# Maximum atomic spin moment and degree of spin polarisation near the Fermi level across crystals that contain vanadium, calculated values

The maximum atomic spin moment and degree of spin polarisation near the Fermi level of 7 crystals that contain vanadium are tabulated below. I obtained them from calculations with r2SCAN, carried out in GPAW. All structures used here had already been relaxed with rev-vdW-DF2.

```
crystal    structure  max. spin moment of an atom (μB)  degree of spin polarisation (%)
VReSe4         P-6m2                              0.91                            17.36
VWS4           P-6m2                              0.95                            71.29
V2Ge2O5        P-3m1                              1.16                            68.89
VPt2Se3S3       P3m1                              1.45                            71.12
HfVSnSe6        P3m1                              1.49                            72.93
VPtSnSe6        P3m1                              1.61                            73.75
VGe2SbTe5       P3m1                              2.22                            83.84
```

I find the highest degree of spin polarisation near the Fermi level for VGe2SbTe5, 83.84 %, and the lowest degree of spin polarisation near the Fermi level for VReSe4, 17.36 %. I see a tendency for the degree of spin polarisation near the Fermi level to follow the maximum atomic spin moment: where the maximum atomic spin moment is larger, the degree of spin polarisation near the Fermi level is mostly higher too. One exception is V2Ge2O5: its maximum atomic spin moment is larger than that of VWS4 (1.16 μB against 0.95 μB), yet its degree of spin polarisation near the Fermi level is lower (68.89 % against 71.29 %).